Computed effective hole mass and band gap of crystals that contain tellurium

I calculated the effective hole mass and band gap of 6 crystals that contain tellurium with LDA, using SIESTA 5.4.2, and collected the results in the following table. Before these calculations, all structures had been relaxed with rev-vdW-DF2. The mean atomic mass followed from the formula and was therefore not one of the calculated results.

```
crystal           hole mass (mₑ)  band gap (eV)  mean atomic mass (u)
WMoTe4 (C2/m)              1.334            0.8                131.70
WMo3Te8 (Imm2)             1.375            0.7                124.37
WMo3Te8 (Pmm2)             1.408            0.7                124.37
MoTe2 (P6_3/mmc)           1.404            0.7                117.05
Mo4Te7Se (Pm)              1.798            0.6                113.00
Ge4TeSeS2 (Pm)             0.625            0.6                 70.15
```

Of all the crystals in the table, Mo4Te7Se had the largest effective hole mass (1.798 mₑ), and Ge4TeSeS2 had the smallest effective hole mass (0.625 mₑ). Sorting the crystals by band gap did not bring them into any recognisable order of effective hole mass.

Band gaps calculated with LDA are usually smaller than measured ones.